**Formation energy and Fermi velocity of crystals that contain selenium**

The formation energy and Fermi velocity shown here for 9 crystals that contain selenium were obtained by calculation, with PBE+D3(BJ) as the method and GPAW 26.7.0 as the program. The column for mean atomic mass is determined by the formula alone, not by the calculations.

```
crystal             mean atomic mass (u)  formation energy (eV/atom)  mean Fermi velocity (×10⁵ m/s)
HfTeSe (R3m)                       128.4                       -0.92                           2.415
ZrTeSe (R3m)                        99.3                       -0.99                           2.278
ZrSe2 (fluorite)                    83.1                       -1.05                           3.221
MnFeTeSe (Pmm2)                     79.3                       -0.18                           3.667
CuSe3 (P4/mmm)                      75.1                        0.13                          11.685
CuSe (wurtzite)                     71.3                       -0.04                           4.876
ZrSeS (R3m)                         67.4                       -1.36                           1.795
ScSe (wurtzite)                     62.0                       -1.18                           1.416
ScSe (zinc blende)                  62.0                       -1.25                           4.177
```

Of all the crystals listed, CuSe3 has the highest Fermi velocity (11.685 ×10⁵ m/s) and ScSe (wurtzite) the lowest (1.416 ×10⁵ m/s). If we compare the Fermi velocity with the formation energy, we find that the two rise together for the most part. One exception is ScSe (zinc blende) compared with HfTeSe. Although the Fermi velocity of ScSe (zinc blende) is higher, at 4.177 ×10⁵ m/s against 2.415 ×10⁵ m/s, its formation energy of -1.25 eV/atom is lower than the -0.92 eV/atom of HfTeSe.